Set out below are the mean nearest-neighbour distance, maximum zone-centre phonon frequency without LO shift, minimum optical phonon frequency and density of 9 crystals that contain tin. Every value was calculated with MACE 0.3.16, using MACE-MPA-0.

| crystal | mean nearest-neighbour distance (Å) | max. phonon at Γ, no LO shift (cm⁻¹) | min. optical phonon at Γ (cm⁻¹) | density (g/cm³) |
|---|---|---|---|---|
| SnC7 (Cm) | 1.538 | 1272.4 | 84.6 | 3.93 |
| FeSn2 (P4/mmm) | 2.753 | 174.8 | 73.1 | 7.93 |
| CoNiSnS4 (Cm) | 2.264 | 370.2 | 69.3 | 4.64 |
| GeSn2N4 (P2_1/m) | 1.932 | 747.1 | 59.7 | 5.60 |
| InAu2Sn (F-43m) | 3.059 | 95.8 | 45.4 | 11.82 |
| NaLaSn2O6 (C2/m) | 2.075 | 694.8 | 40.7 | 4.59 |
| La2AgAu4Sn (R-3m) | 3.083 | 107.8 | 25.9 | 11.36 |
| Cs4SnO4 (C2/c) | 2.424 | 565.9 | 20.8 | 4.82 |
| SnPb2Te2Se (Cm) | 3.109 | 143.4 | -41.2 | 7.30 |

There is a general tendency for the density to be lower in those crystals whose maximum zone-centre phonon frequency without LO shift is higher. The tendency does not hold for GeSn2N4 and CoNiSnS4. Although the maximum zone-centre phonon frequency without LO shift of GeSn2N4 is higher (747.1 cm⁻¹ as against 370.2 cm⁻¹), its density of 5.60 g/cm³ is higher than the 4.64 g/cm³ of CoNiSnS4. Of the crystals in the table, InAu2Sn has the highest density, at 11.82 g/cm³, and SnC7 the lowest, at 3.93 g/cm³. Negative entries in the table of phonon frequencies are to be read as imaginary frequencies. Their presence shows that the structure, as given, is not stable.